Calculated volume per atom, net spin moment per atom outside the frozen 4f shells and formation energy for crystals that contain germanium

Listed here are 8 crystals that contain germanium with their volume per atom, net spin moment per atom outside the frozen 4f shells and formation energy. These are calculated values, obtained with PBE in VASP 6.6.1, not measurements. Unlike the other columns, the mean atomic mass was not calculated but simply taken from the formula.

```
crystal	mean atomic mass (u)	volume per atom (Å³)	net moment per atom, without frozen 4f (μB)	formation energy (eV/atom)
Er6Fe16Ge7 (Fm-3m)	83	14.78	0.2	-0.28
Nd2CoSiGe (C2/m)	90	21.25	0.0	-0.69
Dy7Mn4HgGe12 (P4/m)	101	19.60	0.3	-0.56
Pr2Co9Ge3 (C2/c)	74	14.41	0.6	-0.20
TbCo6Ge6 (P6/mmm)	73	13.64	0.0	-0.34
Nd2Fe6OsGe4 (R-3m)	85	17.97	0.7	0.04
Pr7InFe4Ge12 (P4/m)	92	20.87	0.2	-0.58
Tb3CoGeSe7 (P6_3)	97	23.53	0.0	-1.48
```

The largest volume per atom in the table belongs to Tb3CoGeSe7 (23.53 Å³). The smallest volume per atom belongs to TbCo6Ge6 (13.64 Å³). Broadly, the volume per atom follows the mean atomic mass: a higher mean atomic mass mostly goes with a larger volume per atom. Dy7Mn4HgGe12 and Nd2CoSiGe show an exception. The mean atomic mass is higher for Dy7Mn4HgGe12 (101 u, against 90 u for Nd2CoSiGe), yet the volume per atom of Dy7Mn4HgGe12 is smaller: 19.60 Å³ against 21.25 Å³.